Computed density, bulk modulus and Young's modulus, crystals that contain cobalt

For 9 crystals that contain cobalt, the density, bulk modulus and Young's modulus below were calculated with MACE-MPA-0 in MACE.

| crystal | density (g/cm³) | bulk modulus (GPa) | Young's modulus (GPa) |
|---|---|---|---|
| InCoSn2 (P-6m2) | 7.63 | 60 | 56 |
| HfCoNiSi2 (Cmme) | 8.62 | 172 | 220 |
| Co2Cu (C2/m) | 8.89 | 161 | 184 |
| Co6NiRuSi16 (Fm-3m) | 5.03 | 180 | 145 |
| VCoNiRuSi8 (Cm) | 4.85 | 150 | 127 |
| Co6NiRu (Pm) | 9.34 | 209 | 282 |
| FeCoNi (P2/m) | 8.46 | 173 | 150 |
| Fe3Co2NiSn6 (Cmmm) | 8.36 | 116 | 154 |
| NbCoGe (half-Heusler) | 7.89 | 194 | 209 |

As a tendency, the Young's modulus is higher where the density is higher. An exception: FeCoNi has a higher density than NbCoGe (8.46 g/cm³ against 7.89 g/cm³), and still its Young's modulus of 150 GPa is lower than that of NbCoGe, 209 GPa.